## Table of minimum optical phonon frequency and shear modulus for crystals of space group P-3m1

For this exercise we computed the minimum optical phonon frequency and shear modulus of 7 crystals of space group P-3m1 with MACE-MPA-0, using MACE 0.3.16, and collected the results in the following table.

| crystal | min. optical phonon at Γ (cm⁻¹) | shear modulus (GPa) |
|---|---|---|
| MgCu2SiS4 | 11.29 | 11 |
| Ta3Nb3P4C2 | 31.94 | 68 |
| LaSc2BiO6 | 37.77 | 53 |
| Ba2SrNb3O9 | 45.68 | 72 |
| GaIn2SbAs2 | 50.57 | 21 |
| HfTa2CN2 | 70.44 | 139 |
| ZrCrN2 | 114.81 | 98 |

There is a general tendency in the table for the minimum optical phonon frequency to increase as the shear modulus increases. You can see an exception in Ta3Nb3P4C2 and GaIn2SbAs2: Ta3Nb3P4C2 has the higher shear modulus of the two, 68 GPa compared with 21 GPa, and still its minimum optical phonon frequency (31.94 cm⁻¹) is lower than that of GaIn2SbAs2 (50.57 cm⁻¹). Of all the crystals here, HfTa2CN2 has the highest shear modulus (139 GPa), while MgCu2SiS4 has the lowest (11 GPa).